Crystals that contain niobium compared by density of states near the Fermi level, volume per atom and formation energy

For 8 crystals that contain niobium, we calculated the density of states near the Fermi level, volume per atom and formation energy with r2SCAN, using GPAW 26.7.0. The results are collected in the table that follows.

| crystal | structure | DOS within 0.2 eV of the Fermi level (states/eV per atom) | volume per atom (Å³) | formation energy (eV/atom) |
|---|---|---|---|---|
| Nb2RuN3 | P-3m1 | 0.3 | 10.3 | -0.578 |
| TiNbGe4 | F222 | 0.3 | 16.0 | -0.369 |
| Nb3AlPtMo3 | R3 | 1.1 | 16.3 | -0.278 |
| TiNb2NiCu6 | P4mm | 0.8 | 13.3 | 0.010 |
| HfNbSiC | R3m | 0.7 | 14.8 | -0.604 |
| TiNbCN | R3m | 0.3 | 10.4 | -1.246 |
| Ta3Nb3Zn4 | Amm2 | 0.8 | 16.4 | 0.040 |
| NbPt | CsCl type | 1.5 | 16.9 | -0.298 |

If we separate the 3 crystals that contain titanium from the rest, the mean density of states near the Fermi level comes to 0.5 states/eV per atom for that group and 0.9 states/eV per atom for the others. Crystals with a larger volume per atom tend to have a higher density of states near the Fermi level as well. The tendency does not hold everywhere. Compared with TiNb2NiCu6, TiNbGe4 has a larger volume per atom (16.0 Å³ against 13.3 Å³) but a lower density of states near the Fermi level (0.3 states/eV per atom against 0.8 states/eV per atom).